Calculated volume per atom and formation energy for crystals that contain lithium

Here we look at 8 crystals that contain lithium. Their volume per atom and formation energy were calculated with r2SCAN in VASP 6.6.1 and are given in the table. The column with the mean atomic mass needs no calculation, since the formula fixes it.

| crystal | structure | mean atomic mass (u) | volume per atom (Å³) | formation energy (eV/atom) |
|---|---|---|---|---|
| LiAlO2 | P4_12_12 | 16.48 | 10.38 | -3.0215 |
| LiLaRu2O6 | Imm2 | 44.40 | 11.40 | -1.9800 |
| LiScO2 | P4_12_12 | 20.97 | 12.89 | -3.1068 |
| LiAg3 | P6_3/mmc | 82.64 | 16.58 | -0.1220 |
| LiCu2Sb2 | I4/mmm | 75.51 | 20.88 | -0.0988 |
| LiCdSb | P6_3mc | 80.37 | 24.56 | -0.4375 |
| LiAlTe2 | R3m | 72.28 | 29.89 | -0.7498 |
| Li2PdI6 | I4/mmm | 97.97 | 36.42 | -0.6430 |

On the whole, the mean atomic mass goes up with the volume per atom: where the volume per atom is larger, the mean atomic mass tends to be higher too. LiAlTe2 and LiAg3 go against this. Although LiAlTe2 has the larger volume per atom of the two, 29.89 Å³ against 16.58 Å³, its mean atomic mass is lower, 72.28 u against 82.64 u.